**Minimum direct gap and ionisation energy across films with (11-20) faces**

The table below lists the minimum direct gap and ionisation energy of 12 films with (11-20) faces, all calculated with PBEsol+D3(BJ) in VASP 6.6.1. The geometries used here were relaxed with PBEsol first.

\begin{tabular}{lrrrr}
\hline
crystal & crystal structure & film & minimum direct gap (eV) & ionisation energy (eV) \\
\hline
Zn2TeS(11-20) & P3m1 & 4.0 Å & 2.935 & 5.877 \\
ZnS(11-20) & R3m & 7.6 Å & 2.628 & 6.151 \\
AlBN2(11-20) & P3m1 & 5.7 Å & 2.340 & 5.130 \\
MgZnSe2(11-20) & R3m & 8.2 Å & 2.263 & 5.980 \\
Na2Li2TeSe(11-20) & R3m & 11.8 Å & 2.236 & 4.604 \\
K4TeSe(11-20) & R-3m & 5.6 Å & 1.937 & 3.607 \\
Cd2AsBr(11-20) & P3m1 & 6.7 Å & 1.114 & 5.305 \\
GeSn(11-20) & P3m1 & 8.6 Å, H-capped & 0.672 & 4.486 \\
Al3InSb3As(11-20) & R3m & 8.7 Å & 0.594 & 4.692 \\
SiGe2Pb(11-20) & R3m & 4.2 Å & 0.573 & 4.700 \\
AlGaAsN(11-20) & P3m1 & 10.6 Å & 0.338 & 4.481 \\
GaInBiAs(11-20) & R3m & 11.0 Å & 0.315 & 4.400 \\
\hline
\end{tabular}

Crystals with a larger minimum direct gap mostly have a higher ionisation energy as well, though not in every case. Compare K4TeSe(11-20) and SiGe2Pb(11-20): K4TeSe(11-20) has a minimum direct gap of 1.937 eV and SiGe2Pb(11-20) one of 0.573 eV, so K4TeSe(11-20) has the larger minimum direct gap. Its ionisation energy is lower, though: 3.607 eV for K4TeSe(11-20), 4.700 eV for SiGe2Pb(11-20).

The same thing happens with Na2Li2TeSe(11-20) and Cd2AsBr(11-20). With 2.236 eV, Na2Li2TeSe(11-20) has the larger minimum direct gap (against 1.114 eV for Cd2AsBr(11-20)), but its ionisation energy is lower: 4.604 eV against 5.305 eV. Mean minimum direct gap: 2.609 eV for the 3 crystals that contain zinc, 1.124 eV for all others. Look at MgZnSe2(11-20) and Na2Li2TeSe(11-20): minimum direct gap of 2.263 eV and 2.236 eV, nearly equal, ionisation energy of 5.980 eV and 4.604 eV, clearly not.